For 21 crystals of space group Cm we calculated the band gaps with revPBE, using GPAW, and collected the results in the table below. The crystal structures were relaxed beforehand with a different method, PBE. Unlike the other columns, the mean atomic mass does not come from the calculations but from the formula of each crystal.

```
crystal        band gap (eV)  mean atomic mass (u)
TaNb5W6                0.000                145.71
Ge2Bi2Te5              0.213                133.47
TiReSnTe6              0.000                124.27
K8Ag2Au2Bi3Sb          0.853                104.45
AlGa3In2Sb6            0.000                 99.70
In3SbAsP               0.000                 95.35
TaNbP2                 0.000                 83.95
AlGa3Sb2As2            0.000                 78.69
Si3Ge4Sn3              0.000                 73.09
Ti2SnPb3O9             2.237                 65.34
Al2SbAs                1.102                 62.66
Ga6SbAsP4              0.226                 61.58
AlGaIn3P5              1.028                 59.60
GaIn3N4                0.000                 58.78
Ga4AsP3                1.129                 55.84
Al3GaB2As6             0.430                 51.82
Ba3Ti2SnO9             2.538                 51.36
ZnCdSn2O6              1.159                 51.12
AlGaInP3               1.581                 50.74
AlGa2InP4              1.121                 50.64
Al5GaP6                1.919                 32.54
```

The mean atomic mass and the band gap mostly move in opposite directions: a higher mean atomic mass usually comes with a smaller band gap. Compare K8Ag2Au2Bi3Sb with GaIn3N4. Although K8Ag2Au2Bi3Sb has the higher mean atomic mass (104.45 u, against 58.78 u), its band gap of 0.853 eV is larger than the 0.000 eV of GaIn3N4. Al3GaB2As6 and Ba3Ti2SnO9 have nearly the same mean atomic mass (51.82 u and 51.36 u) but clearly different band gaps: 0.430 eV and 2.538 eV.

Measured band gaps are usually larger than those calculated with revPBE.